Calculated bulk modulus and band gap for crystals that contain aluminium

Each row of the table is one of 10 crystals that contain aluminium, and the columns give the bulk modulus and band gap. All values come from calculations with r2SCAN, run in the unnamed code.

```
crystal,structure,bulk modulus (GPa),band gap (eV)
AlN,P6_3/mmc,222,4.0
MgAl2O4,spinel,201,6.2
CdAl2O4,spinel,196,3.4
ScAlMgO4,R3m,180,5.1
Al4C3,R-3m,171,1.7
SrLaAlO4,I4mm,161,3.5
Ti3Al,P-6m2,117,0.0
TiAl3,I4/mmm,116,0.0
Ti3Al,Fm-3m,114,0.0
Al2Cu,P4/mmm,102,0.0
```

Among the crystals, 4 contain oxygen. Their mean band gap is 4.5 eV, compared with 0.9 eV for the others. There is a tendency, with some exceptions, for the band gap to be larger in crystals where the bulk modulus is higher. AlN and MgAl2O4 go against this tendency. The bulk modulus of AlN (222 GPa) is higher than that of MgAl2O4 (201 GPa), yet its band gap (4.0 eV) is smaller than the band gap of MgAl2O4 (6.2 eV).